# Computed density of states near the Fermi level and maximum atomic spin moment for crystals that contain nickel

Below are 8 crystals that contain nickel with their density of states near the Fermi level and maximum atomic spin moment, calculated with PBE using the unnamed code.

| crystal | structure | DOS within 0.2 eV of the Fermi level (states/eV per atom) | max. spin moment of an atom (μB) |
|---|---|---|---|
| Ni2Pd2Rh3 | R3m | 1.66 | 0.8 |
| Ni2Pd2Pt3 | R3m | 1.61 | 0.9 |
| NiPt | C2/m | 1.46 | 0.8 |
| Cr6FeNi | Pm-3 | 1.37 | 1.2 |
| NiCuRh | Fmm2 | 1.35 | 0.6 |
| FeNi6Pt | P4/mmm | 1.25 | 2.9 |
| Fe3Co2Ni | P4/mmm | 1.06 | 2.8 |
| Ni3Ru3P4 | Pmm2 | 0.52 | 0.3 |

The maximum atomic spin moment and the density of states near the Fermi level show no clear relation in this table. The highest density of states near the Fermi level belongs to Ni2Pd2Rh3 (1.66 states/eV per atom), the lowest density of states near the Fermi level to Ni3Ru3P4 (0.52 states/eV per atom).